We calculated the band gaps of 11 crystals of space group I-4 with TASK, running the calculations in GPAW. The table gathers the results. The structures used here were relaxed beforehand with PBEsol, another method. One column needs no calculation at all: the mean atomic mass comes straight from the formula.

\begin{tabular}{lrr}
\hline
crystal & band gap (eV) & mean atomic mass (u) \\
\hline
Ga4SbAsP2 & 1.72 & 67.19 \\
Ga2CdS4 & 3.78 & 54.30 \\
HfGe5N8 & 2.51 & 46.69 \\
Ge5SnN8 & 2.44 & 42.42 \\
ZnBeGaCuS4 & 3.12 & 41.99 \\
ZrHfSiGeO8 & 5.63 & 41.54 \\
SiGe5N8 & 3.47 & 35.95 \\
Zr2SiGeO8 & 5.42 & 34.26 \\
Si5SnN8 & 4.57 & 26.51 \\
Mg2SiGeN4 & 4.93 & 25.67 \\
ZrSi5N8 & 4.60 & 24.55 \\
\hline
\end{tabular}

In this table, mean atomic mass and band gap tend to pull against each other, with a higher mean atomic mass in most cases pairing with a smaller band gap. Not every pair follows this rule. ZrHfSiGeO8 has a higher mean atomic mass than Si5SnN8 (41.54 u against 26.51 u), yet its band gap is larger: 5.63 eV against 4.57 eV.